# Table of band gap and electron affinity for single layers

Calculations with MS2 in VASP gave band gap and electron affinity for 13 single layers, as tabulated below. All structures had been relaxed with PBEsol before these calculations.

```json
[
  {"crystal": "BN", "band gap (eV)": 4.9, "electron affinity (eV)": 0.98},
  {"crystal": "AlB3N4", "band gap (eV)": 4.4, "electron affinity (eV)": 1.33},
  {"crystal": "ZnCdBr4", "band gap (eV)": 4.0, "electron affinity (eV)": 3.27},
  {"crystal": "CaZnBr4", "band gap (eV)": 3.9, "electron affinity (eV)": 3.64},
  {"crystal": "AlBN2", "band gap (eV)": 3.7, "electron affinity (eV)": 1.78},
  {"crystal": "SnO", "band gap (eV)": 3.2, "electron affinity (eV)": 2.54},
  {"crystal": "Al3BN4", "band gap (eV)": 3.2, "electron affinity (eV)": 2.24},
  {"crystal": "PbO", "band gap (eV)": 2.8, "electron affinity (eV)": 1.98},
  {"crystal": "Sr2SbPSe6", "band gap (eV)": 2.1, "electron affinity (eV)": 4.16},
  {"crystal": "SrSbSe3", "band gap (eV)": 1.7, "electron affinity (eV)": 4.41},
  {"crystal": "BiSbS3", "band gap (eV)": 0.9, "electron affinity (eV)": 5.06},
  {"crystal": "BiSbTe3", "band gap (eV)": 0.9, "electron affinity (eV)": 4.30},
  {"crystal": "BiSbSe3", "band gap (eV)": 0.8, "electron affinity (eV)": 4.86}
]
```

Band gap and electron affinity tend to move in opposite directions: where band gap is larger, electron affinity is usually smaller. Compare CaZnBr4 and PbO: CaZnBr4 has the larger band gap (3.9 eV, 2.8 eV), yet its electron affinity of 3.64 eV is larger than that of PbO, 1.98 eV. The 5 crystals that contain antimony have a mean electron affinity of 4.56 eV. The others average 2.22 eV. The largest electron affinity in the table belongs to BiSbS3 at 5.06 eV, the smallest to BN at 0.98 eV.